**Calculated lattice parameter c, density and net spin moment per atom of crystals of space group P6_3/mmc that contain chlorine**

For 7 crystals of space group P6_3/mmc that contain chlorine, the lattice parameter c, density and net spin moment per atom below were computed with r2SCAN using VASP.

| crystal | c (Å) | density (g/cm³) | net moment per atom (μB) |
|---|---|---|---|
| CsNiCl3 | 5.929 | 3.7 | 0.400 |
| RbVCl3 | 6.158 | 3.1 | 0.600 |
| RbFeCl3 | 5.870 | 3.2 | 0.800 |
| RbNiCl3 | 5.889 | 3.4 | 0.400 |
| RbCoCl3 | 5.937 | 3.3 | 0.600 |
| RbCuCl3 | 5.874 | 3.5 | 0.200 |
| CsCoCl3 | 5.978 | 3.6 | 0.600 |

In this table, net spin moment per atom and lattice parameter c show no clear relation. At the extremes of lattice parameter c stand RbVCl3 with 6.158 Å and RbFeCl3 with 5.870 Å.